Here we look at 9 films that contain silicon. Their density of states near the Fermi level and work function were calculated with r2SCAN, using VASP, and are collected in the table. The atomic positions and cell shapes come from an earlier relaxation with PBEsol.

\begin{tabular}{lrrrr}
\hline
crystal & crystal structure & film & DOS within 0.2 eV of the Fermi level (states/eV per atom) & work function (eV) \\
\hline
Si3C(100) & Pmn2\_1 & 8.4 Å & 0.2 & 4.94 \\
TiRu2Si(110) & – & 15 Å, Si at the surface & 0.3 & 4.32 \\
PdPtSi2(010) & P2\_1/m & 7.1 Å & 0.3 & 4.86 \\
NiPdSi2(001) & P2\_1 & 13.9 Å & 0.4 & 4.73 \\
WSi2(101) & I4/mmm & 8.9 Å & 0.4 & 5.09 \\
Ta3Si2Ge4(001) & C222 & 20.0 Å & 0.5 & 4.37 \\
LaCu2Si2(100) & I4/mmm & 6.2 Å & 0.6 & 3.88 \\
NbSi2(0001) & P6\_222 & 8.8 Å & 0.7 & 3.98 \\
Nb4CoSi(101) & P4/mcc & 5.8 Å & 0.9 & 4.01 \\
\hline
\end{tabular}

- Crystals with a larger work function mostly have a lower density of states near the Fermi level.
- Not every pair follows this. Although NiPdSi2(001) has a larger work function than TiRu2Si(110) (4.73 eV against 4.32 eV), its density of states near the Fermi level is higher (0.4 states/eV per atom against 0.3 states/eV per atom).
- The density of states near the Fermi level ranges from 0.2 states/eV per atom for Si3C(100) up to 0.9 states/eV per atom for Nb4CoSi(101).